# Table of maximum atomic spin moment and density of states near the Fermi level for films with (10-10) faces

Below are calculated maximum atomic spin moment and density of states near the Fermi level for 8 films with (10-10) faces. The values come from r2SCAN calculations run in the unnamed code. All calculations start from structures previously relaxed with PBE.

| crystal | crystal structure | film | max. spin moment of an atom (μB) | DOS within 0.2 eV of the Fermi level (states/eV per atom) |
|---|---|---|---|---|
| Mn3CdTe4(10-10) | P-3m1 | 3.7 Å | 4.3 | 0.467 |
| CrSb(10-10) | NiAs type | 3.5 Å | 3.6 | 1.038 |
| CoRh(10-10) | R-3m | 5.3 Å | 2.3 | 0.928 |
| TiAgGe(10-10) | – | 12 Å, Ag at the surface | 1.0 | 0.440 |
| NiCu3Pt2(10-10) | P-3m1 | 4.7 Å | 0.9 | 0.778 |
| Ni(10-10) | hcp | 8.6 Å | 0.9 | 1.282 |
| Ti3Ag2PdGe3(10-10) | – | 12 Å, Pd at the surface | 0.9 | 0.492 |
| Ti3TlAg2Ge3(10-10) | – | 12 Å, Tl at the surface | 0.9 | 0.533 |

Averaged over the 3 crystals that contain germanium, the maximum atomic spin moment is 0.9 μB, against 2.4 μB for the rest. There is no clear relation between maximum atomic spin moment and density of states near the Fermi level in this table.